### Table of mean nearest-neighbour distance and density of states near the Fermi level for films that contain titanium

Below are 12 films that contain titanium with their mean nearest-neighbour distance and density of states near the Fermi level, all computed with PBE using VASP.

| crystal | crystal structure | film | mean nearest-neighbour distance (Å) | DOS within 0.2 eV of the Fermi level (states/eV per atom) |
|---|---|---|---|---|
| TiMo(100) | Cmmm | 6.4 Å | 2.59 | 1.5 |
| TiNb(100) | Cmmm | 8.2 Å | 2.74 | 1.4 |
| Ti2Ag(001) | I4/mmm | 18.1 Å | 2.85 | 1.3 |
| TiAl3Ni2(10-10) | P-3m1 | 4.8 Å | 2.44 | 0.9 |
| TiAl3(100) | I4/mmm | 9.6 Å | 2.72 | 0.7 |
| HfTiSi2(010) | Pmc2_1 | 15.4 Å | 2.52 | 0.6 |
| Ti4NbN5(001) | Immm | 7.6 Å | 2.02 | 0.6 |
| HfTiMo2Si4(100) | – | 8 Å, Hf at the surface | 2.46 | 0.6 |
| Hf2TiC3(10-10) | P-3m1 | 5.6 Å | 2.08 | 0.5 |
| Zr2TiN3(110) | I4/mmm | 4.5 Å | 2.16 | 0.5 |
| TiGe2(100) | Fddd | 5.1 Å | 2.45 | 0.5 |
| LiTiO2(110) | P4/mmm | 6.3 Å | 1.99 | 0.3 |

The mean nearest-neighbour distance is largest for Ti2Ag(001) (2.85 Å) and smallest for LiTiO2(110) (1.99 Å). Sorting by density of states near the Fermi level roughly sorts by mean nearest-neighbour distance as well, with larger mean nearest-neighbour distances mostly among crystals of higher density of states near the Fermi level. Not every pair fits. Although the density of states near the Fermi level of TiAl3Ni2(10-10) is higher than that of HfTiSi2(010) (0.9 states/eV per atom, 0.6 states/eV per atom), its mean nearest-neighbour distance, 2.44 Å, is smaller than the 2.52 Å of HfTiSi2(010). A further exception is Ti4NbN5(001) compared with TiGe2(100). The density of states near the Fermi level of Ti4NbN5(001) (0.6 states/eV per atom) is higher than that of TiGe2(100) (0.5 states/eV per atom), but its mean nearest-neighbour distance (2.02 Å) is smaller than that of TiGe2(100) (2.45 Å).